## Computed volume per atom, density of states near the Fermi level and density for crystals that contain copper

Listed below are 13 crystals that contain copper with their volume per atom, density of states near the Fermi level and density, each worked out in the unnamed code with r2SCAN+rVV10.

| crystal | structure | volume per atom (Å³) | DOS within 0.2 eV of the Fermi level (states/eV per atom) | density (g/cm³) |
|---|---|---|---|---|
| Th2Cu | I4/mcm | 25.0 | 1.04 | 11.667 |
| SrCaCu2P2 | P-3m1 | 19.2 | 0.10 | 4.557 |
| InCu | R-3m | 17.4 | 0.38 | 8.505 |
| Al2CuAg | P-6m2 | 14.7 | 0.22 | 6.355 |
| CuPt3 | I4/mmm | 14.3 | 1.18 | 18.857 |
| NiCu2Sn | Heusler | 13.3 | 0.40 | 9.483 |
| CuRu5 | P-6m2 | 13.2 | 0.81 | 11.927 |
| Cu4W | I4/m | 12.3 | 0.63 | 11.864 |
| Cu7Au | Fm-3m | 12.2 | 0.29 | 10.960 |
| Cu4Pd | I4/m | 12.0 | 0.30 | 9.944 |
| AlNiCu2 | P4/mmm | 11.5 | 0.44 | 7.671 |
| ZnCuO2 | P4mm | 11.4 | 0.21 | 5.857 |
| NiCu7 | Fm-3m | 11.1 | 0.32 | 9.390 |

No crystal here goes above the density of states near the Fermi level of CuPt3, which is 1.18 states/eV per atom, or below that of SrCaCu2P2, which is 0.10 states/eV per atom. If you sort the crystals by density, the density of states near the Fermi level generally climbs along with it, if not at every single step. Not all crystals follow this pattern. The density is higher for Cu7Au (10.960 g/cm³) than for AlNiCu2 (7.671 g/cm³), whereas the density of states near the Fermi level of Cu7Au (0.29 states/eV per atom) is lower than that of AlNiCu2 (0.44 states/eV per atom).